Calculated Fermi velocities for crystals of two elements

We calculated Fermi velocities for 11 crystals of two elements. The runs used LDA in FLEUR. Results are in the table. The crystal structures were relaxed beforehand with rVV10. The calculations do not give the mean atomic mass. The formula fixes it.

| crystal | mean atomic mass (u) | mean Fermi velocity (×10⁵ m/s) |
|---|---|---|
| RhTe2 (CdI2 type) | 119 | 5.562 |
| IrTe2 (CdI2 type) | 149 | 5.129 |
| CrTe2 (CdI2 type) | 102 | 4.613 |
| ZrTe2 (CdI2 type) | 115 | 4.067 |
| TiTe2 (CdI2 type) | 101 | 3.724 |
| CuCl2 (P4/mmm) | 45 | 3.720 |
| GeTe (zinc blende) | 100 | 3.448 |
| FeS (P4/nmm) | 44 | 2.912 |
| VSe2 (CdI2 type) | 70 | 2.785 |
| FeTe (P4/nmm) | 92 | 2.416 |
| NiCl2 (P4/mmm) | 43 | 2.262 |

RhTe2 has the highest Fermi velocity in the table, at 5.562 ×10⁵ m/s. NiCl2 has the lowest, at 2.262 ×10⁵ m/s. Crystals with a higher mean atomic mass mostly have a higher Fermi velocity as well. FeTe and CuCl2 do not fit. With 92 u against 45 u, FeTe has the higher mean atomic mass. Its Fermi velocity, 2.416 ×10⁵ m/s, is nonetheless lower than that of CuCl2, 3.720 ×10⁵ m/s. The 7 crystals that contain tellurium have a mean Fermi velocity of 4.137 ×10⁵ m/s. The others average 2.920 ×10⁵ m/s.